Calculated refractive index and minimum optical phonon frequency of crystals that contain oxygen

Using Quantum ESPRESSO with PBEsol, refractive index and minimum optical phonon frequency were computed for 13 crystals that contain oxygen, and these values make up the table below.

```
crystal    structure  long-wavelength refractive index  min. optical phonon at Γ (cm⁻¹)
KNbO3           P4mm                               2.4                          -112.95
SiO2      P2_12_12_1                               1.5                            32.22
Ba2CaWO6        I4/m                               2.1                            37.29
CsCuO2          Cmcm                               2.0                            55.10
LaIO          P4/nmm                               2.2                            58.80
NaCO2         P2_1/c                               1.5                            58.95
Ba2SO           R-3m                               2.2                            66.33
Na3ClO         Pm-3m                               1.7                            74.79
KNO2              Cm                               1.5                            93.58
LiNO2           Imm2                               1.7                           132.48
CuScO2          R-3m                               2.5                           133.76
Si3SnO8         P2/m                               1.9                           172.16
GaBO3           R-3c                               1.9                           213.91
```

Similar minimum optical phonon frequency does not guarantee similar refractive index, as LaIO (58.80 cm⁻¹, 2.2) and NaCO2 (58.95 cm⁻¹, 1.5) show. If the crystals are sorted by minimum optical phonon frequency, the refractive index column does not follow in any clear way.

Negative entries in the table of phonon frequencies should be read as imaginary frequencies. Their presence shows that the structure is not stable in the form given.